# Gap between filled and empty levels and maximum atomic spin moment across point defects in crystals that contain oxygen

Here 8 point defects in crystals that contain oxygen appear with their gap between filled and empty levels and maximum atomic spin moment, each computed with HSE06 using the unnamed plane-wave code. A relaxation with PBE provides the crystal structures used here.

```json
[
  {"crystal": "FeBiSO2", "crystal structure": "P4mm", "defect": "F interstitial, cell of 31 atoms", "gap between filled and empty levels (eV)": 0.99, "max. spin moment of an atom (μB)": 3.862},
  {"crystal": "InCuO2", "crystal structure": "R-3m", "defect": "Co-doped, cell of 28 atoms", "gap between filled and empty levels (eV)": 1.19, "max. spin moment of an atom (μB)": 3.118},
  {"crystal": "SnSiO4", "crystal structure": "P-42_1m", "defect": "Si vacancy, cell of 23 atoms", "gap between filled and empty levels (eV)": 0.37, "max. spin moment of an atom (μB)": 0.626},
  {"crystal": "PbTiO3", "crystal structure": "Cmm2", "defect": "P-doped, −2.4% biaxial strain in the (110) plane, cell of 40 atoms", "gap between filled and empty levels (eV)": 1.25, "max. spin moment of an atom (μB)": 0.328},
  {"crystal": "ZnSiO3", "crystal structure": "R-3", "defect": "Zn-on-Si antisite, cell of 40 atoms", "gap between filled and empty levels (eV)": 0.99, "max. spin moment of an atom (μB)": 0.223},
  {"crystal": "Sc2O3", "crystal structure": "R-3c", "defect": "25% Pb", "gap between filled and empty levels (eV)": 0.76, "max. spin moment of an atom (μB)": 0.192},
  {"crystal": "Li2TaNbO6", "crystal structure": "R3", "defect": "Hg-doped, cell of 40 atoms", "gap between filled and empty levels (eV)": 0.29, "max. spin moment of an atom (μB)": 0.120},
  {"crystal": "BaZrO3", "crystal structure": "I4/mcm", "defect": "Sc-doped, cell of 30 atoms", "gap between filled and empty levels (eV)": 0.00, "max. spin moment of an atom (μB)": 0.100}
]
```

- The gap between filled and empty levels peaks at 1.25 eV for P-doped PbTiO3 and bottoms out at 0.00 eV for Sc-doped BaZrO3.
- In most pairs of crystals, the one with the larger gap between filled and empty levels also has the larger maximum atomic spin moment.
- P-doped PbTiO3 and the F interstitial in FeBiSO2 go against this tendency: P-doped PbTiO3 has the larger gap between filled and empty levels (1.25 eV against 0.99 eV), yet its maximum atomic spin moment is smaller (0.328 μB against 3.862 μB).